The table lists the minimum direct gap, shear modulus and Debye temperature of 20 crystals of space group I-42d, calculated with PBE in VASP.

| crystal | minimum direct gap (eV) | shear modulus (GPa) | elastic Debye temperature (K) |
|---|---|---|---|
| GeSiC2 | 1.5 | 166 | 878.94 |
| SiSnC2 | 1.3 | 126 | 673.67 |
| LiBS2 | 2.5 | 39 | 557.73 |
| Si2PbN4 | 1.0 | 81 | 520.15 |
| SiPbC2 | 1.5 | 108 | 511.54 |
| MgSnN2 | 1.0 | 60 | 474.59 |
| BeSiAs2 | 1.1 | 58 | 463.88 |
| CdZnS2 | 1.4 | 24 | 275.18 |
| LiInS2 | 2.2 | 17 | 263.17 |
| ZnCdSe2 | 0.7 | 20 | 219.53 |
| SiSe2 | 2.5 | 14 | 213.06 |
| LiInSe2 | 1.6 | 14 | 199.03 |
| ZnCdTe2 | 0.8 | 17 | 184.96 |
| MgHfAs2 | 1.7 | 12 | 170.53 |
| GeSe2 | 1.7 | 10 | 163.96 |
| LiInTe2 | 1.4 | 11 | 156.55 |
| ZnCl2 | 4.1 | 5 | 148.92 |
| MgCl2 | 5.5 | 3 | 132.34 |
| HfSe2 | 2.3 | 5 | 101.74 |
| CdCl2 | 3.4 | 2 | 84.94 |

Among these crystals, the shear modulus is highest for GeSiC2 and lowest for CdCl2, at 166 GPa and 2 GPa respectively. Crystals with a higher Debye temperature tend to have a higher shear modulus as well. One counterexample is LiBS2, whose Debye temperature of 557.73 K is higher than that of SiPbC2 (511.54 K), although its shear modulus, 39 GPa, is lower than the 108 GPa of SiPbC2. The series LiInS2 17 GPa, LiInSe2 14 GPa, LiInTe2 11 GPa differs only in one element, taken from successive rows of the same group. The shear modulus falls with each step.